### Properties of crystals that contain selenium: density, maximum zone-centre phonon frequency without LO shift and mean nearest-neighbour distance

The table lists the density, maximum zone-centre phonon frequency without LO shift and mean nearest-neighbour distance of 17 crystals that contain selenium, as calculated with rVV10 in VASP.

| crystal | density (g/cm³) | max. phonon at Γ, no LO shift (cm⁻¹) | mean nearest-neighbour distance (Å) |
|---|---|---|---|
| CdSnSe2 (P4/mmm) | 6.1 | 117.01 | 2.97 |
| CdPbSe2 (P4/mmm) | 7.2 | 118.17 | 3.02 |
| InSe (R3m) | 5.2 | 210.66 | 2.71 |
| InSe (P6_3/mmc) | 5.2 | 210.99 | 2.70 |
| WSe3 (ReO3 type) | 5.6 | 212.77 | 2.49 |
| HfSe2 (P6_3/mmc) | 7.2 | 219.75 | 2.73 |
| ZrSe2 (P6_3/mmc) | 5.3 | 247.26 | 2.75 |
| Ti3Te5Se (R3) | 5.8 | 255.16 | 2.70 |
| Ga4TeSe3 (P3m1) | 4.9 | 281.09 | 2.53 |
| GaSe (P6_3/mmc) | 4.8 | 287.08 | 2.50 |
| GaSe (R3m) | 4.8 | 287.38 | 2.50 |
| TiSe2 (P6_3/mmc) | 5.0 | 290.93 | 2.61 |
| NbWSe4 (P-6m2) | 7.4 | 294.09 | 2.61 |
| Zr3SeS5 (R3) | 4.0 | 305.18 | 2.60 |
| TiSnSe2S2 (P3m1) | 4.6 | 316.66 | 2.59 |
| Mo2TeSeS2 (P3m1) | 6.1 | 406.67 | 2.52 |
| H2SeC4N (P2_1/c) | 2.4 | 3123.77 | 1.29 |

In general, the mean nearest-neighbour distance is smaller where the maximum zone-centre phonon frequency without LO shift is higher. Not all crystals follow this pattern. For NbWSe4, the maximum zone-centre phonon frequency without LO shift is 294.09 cm⁻¹ and thus higher than the 212.77 cm⁻¹ of WSe3, while the mean nearest-neighbour distance of NbWSe4 (2.61 Å) is larger than that of WSe3 (2.49 Å). The highest maximum zone-centre phonon frequency without LO shift in the table is found for H2SeC4N (3123.77 cm⁻¹), the lowest for CdSnSe2 (117.01 cm⁻¹). The maximum zone-centre phonon frequency without LO shift decreases steadily down the group in the series TiSe2 290.93 cm⁻¹, ZrSe2 247.26 cm⁻¹, HfSe2 219.75 cm⁻¹, in which only one element is varied.